We calculated electron affinity and band gap for 18 films that contain antimony. The method was r2SCAN, and the program was VASP 6.6.1.

| crystal | crystal structure | film | electron affinity (eV) | band gap (eV) |
|---|---|---|---|---|
| InBSb2(11-20) | P3m1 | 8.1 Å | 4.246 | 0.38 |
| In3SbAs2(100) | I-4m2 | 6.6 Å | 4.392 | 0.50 |
| CaMg2Sb2(10-11) | P-3m1 | 17.7 Å | 3.989 | 1.16 |
| AlBSb2(11-20) | R3m | 8.0 Å | 4.357 | 0.58 |
| InCdSbS(11-20) | R3m | 6.6 Å | 3.893 | 1.44 |
| Na3Sb(0001) | P6_3/mmc | 19.1 Å | 1.859 | 1.01 |
| Ga3Sb2P(010) | Imm2 | 12.5 Å | 4.231 | 0.50 |
| GaIn2Sb3(010) | Imm2 | 13.5 Å | 4.106 | 0.53 |
| Ga3In3Sb2As4(010) | Cm | 12.8 Å | 4.001 | 0.77 |
| NaSb(001) | P2_1/c | 16.4 Å | 2.524 | 1.00 |
| Ga3In2Sb5(100) | Imm2 | 6.7 Å | 4.441 | 0.39 |
| Al2SbP(11-20) | P3m1 | 14.3 Å | 3.941 | 0.99 |
| ZnSnSb2(110) | I-42d | 4.4 Å | 4.310 | 0.67 |
| Al2InSb3(100) | I-4m2 | 8.9 Å | 3.985 | 0.98 |
| Li9Bi2Sb(001) | Immm | 21.0 Å | 3.035 | 1.03 |
| InSb(110) | zinc blende | 11.6 Å | 3.903 | 0.84 |
| AlIn2SbAs2(100) | Imm2 | 4.3 Å | 3.704 | 1.62 |
| Al2Ga3Sb5(100) | Imm2 | 8.7 Å | 3.954 | 0.94 |

The electron affinity ranges from 1.859 eV for Na3Sb(0001) to 4.441 eV for Ga3In2Sb5(100). Sorting by the band gap roughly sorts the crystals by the electron affinity in reverse.

One exception involves CaMg2Sb2(10-11) and InSb(110). Of the two, CaMg2Sb2(10-11) has the larger band gap, 1.16 eV to 0.84 eV. Its electron affinity, at 3.989 eV, is larger than the 3.903 eV of InSb(110). InCdSbS(11-20) likewise runs against the tendency when compared with Na3Sb(0001). The band gap of InCdSbS(11-20) is 1.44 eV, which is larger than the 1.01 eV of Na3Sb(0001). Its electron affinity, however, is 3.893 eV and thus larger than 1.859 eV. NaSb(001) and Al2SbP(11-20) have nearly the same band gap, 1.00 eV and 0.99 eV. Their electron affinity differs clearly: 2.524 eV against 3.941 eV.